### Crystals of four elements, calculated formation energy, density and effective hole mass

Below are the calculated formation energy, density and effective hole mass of 7 crystals of four elements. All values were obtained with PBEsol in the unnamed code.

| crystal | formation energy (eV/atom) | density (g/cm³) | hole mass (mₑ) |
|---|---|---|---|
| SrCaPI (Pmm2) | -1.16 | 2.87 | 0.9 |
| Y2ScGaN4 (R-3m) | -1.40 | 5.90 | 0.5 |
| BaPIO2 (Cmcm) | -1.94 | 4.90 | 3.0 |
| BiSbP2O8 (Pm) | -1.97 | 5.36 | 0.8 |
| KZr2FeO6 (Amm2) | -2.42 | 4.44 | 2.1 |
| ZrTiPb2O6 (P4/mcc) | -2.43 | 8.30 | 0.5 |
| Zr2WMoO10 (Cm) | -2.58 | 5.43 | 1.9 |

Where the effective hole mass is larger, the density is usually lower. The tendency does not hold for BaPIO2 and SrCaPI. Although BaPIO2 has the larger effective hole mass, 3.0 mₑ compared with 0.9 mₑ, its density of 4.90 g/cm³ is higher than the 2.87 g/cm³ of SrCaPI.